**The band gap, volume per atom and density of crystals of four elements**

This table brings together 8 crystals of four elements and their band gap, volume per atom and density. The numbers come from PBEsol+D3 calculations run in SIESTA 5.4.2. Unlike the other columns, the mean atomic mass needs no calculation: it comes straight from the formula.

```json
[
  {"crystal": "Al4SbAsP2", "structure": "R3m", "band gap (eV)": 0.2, "volume per atom (Å³)": 22.981, "mean atomic mass (u)": 46, "density (g/cm³)": 3.311},
  {"crystal": "Ga3SbAsP", "structure": "Cm", "band gap (eV)": 0.4, "volume per atom (Å³)": 23.588, "mean atomic mass (u)": 73, "density (g/cm³)": 5.125},
  {"crystal": "GaInSbP", "structure": "Pmm2", "band gap (eV)": 0.0, "volume per atom (Å³)": 26.880, "mean atomic mass (u)": 84, "density (g/cm³)": 5.209},
  {"crystal": "Ga6Sb2As3P", "structure": "P1", "band gap (eV)": 0.2, "volume per atom (Å³)": 24.089, "mean atomic mass (u)": 76, "density (g/cm³)": 5.271},
  {"crystal": "AlIn4SbAs4", "structure": "I-4", "band gap (eV)": 0.1, "volume per atom (Å³)": 28.046, "mean atomic mass (u)": 91, "density (g/cm³)": 5.374},
  {"crystal": "Cu2HgSiS4", "structure": "I-42m", "band gap (eV)": 0.9, "volume per atom (Å³)": 18.644, "mean atomic mass (u)": 61, "density (g/cm³)": 5.389},
  {"crystal": "Zn2GePbAs4", "structure": "C2", "band gap (eV)": 0.0, "volume per atom (Å³)": 24.032, "mean atomic mass (u)": 89, "density (g/cm³)": 6.135},
  {"crystal": "ZnIn2SnO6", "structure": "R3", "band gap (eV)": 1.0, "volume per atom (Å³)": 12.107, "mean atomic mass (u)": 51, "density (g/cm³)": 6.991}
]
```

The 5 crystals that contain antimony have a mean band gap of 0.2 eV. The others average 0.6 eV. On the whole, crystals with a larger volume per atom have a smaller band gap, though not every pair follows this. AlIn4SbAs4 goes against this: its volume per atom is larger than that of Zn2GePbAs4 (28.046 Å³ against 24.032 Å³), yet its band gap is larger (0.1 eV against 0.0 eV).